Below are 8 crystals of space group P3m1 that contain nitrogen. We calculated their densities of states near the Fermi level with LAK, using VASP. The structures used here come from an earlier relaxation with PBEsol, which is another method. Note the difference: the mean atomic mass is not computed. It is fixed by the formula.

| crystal | DOS within 0.2 eV of the Fermi level (states/eV per atom) | mean atomic mass (u) |
|---|---|---|
| Hf2MoCN2 | 0.350 | 82.16 |
| In3AsPN | 0.093 | 77.39 |
| HfMoCN | 0.362 | 75.11 |
| Ru2MoCN2 | 0.284 | 56.35 |
| ZrTiMoN3 | 0.463 | 46.18 |
| Ga2PN | 0.046 | 46.11 |
| ZrTiVN3 | 0.476 | 38.68 |
| GaB2AsN2 | 0.020 | 32.38 |

We find no clear link between mean atomic mass and density of states near the Fermi level in this data. The density of states near the Fermi level spans from 0.020 states/eV per atom for GaB2AsN2 to 0.476 states/eV per atom for ZrTiVN3.